## Calculation results for point defects in crystals that contain arsenic, defect formation energy and maximum shift of a host atom

The table covers 10 point defects in crystals that contain arsenic. Its columns give the defect formation energy and maximum shift of a host atom. Every value comes from a calculation with PBEsol in VASP.

```
crystal	crystal structure	defect	defect formation energy (eV)	max. shift of a host atom (Å)
GaIn4As2P3	R3m	P interstitial, cell of 31 atoms	2.68	0.9
Al2SbAs	P3m1	Al-on-As antisite, cell of 36 atoms	3.10	0.1
Al6Sb5As	Pm	Sb vacancy (site 2 of 5), cell of 23 atoms	3.32	0.5
B6AsP5	Cm	P vacancy (site 4 of 5), cell of 35 atoms	5.92	0.2
Al2GaAsP2	P3m1	Cu interstitial, cell of 25 atoms	1.57	0.1
AgAsS2	R-3	S-on-As antisite, cell of 24 atoms	1.29	0.4
GaInAs2	P-4m2	Ga-on-As antisite, cell of 32 atoms	1.76	0.2
GaIn5Sb3As3	Pm	As vacancy (site 1 of 3), cell of 23 atoms	1.95	0.9
In4AsP3	Amm2	In-on-P antisite (site 2 of 2), cell of 32 atoms	2.27	0.2
AlGaIn2As4	Pmm2	Al-on-As antisite (next to 2 Al and 2 Ga), cell of 32 atoms	2.78	0.1
```

Here the maximum shift of a host atom does not follow the defect formation energy in any clear pattern. In defect formation energy, the P vacancy in B6AsP5 leads the table with 5.92 eV. The S-on-As antisite in AgAsS2 comes last with 1.29 eV.

The defects are neutral. Their energies are for atoms exchanged with the pure elements.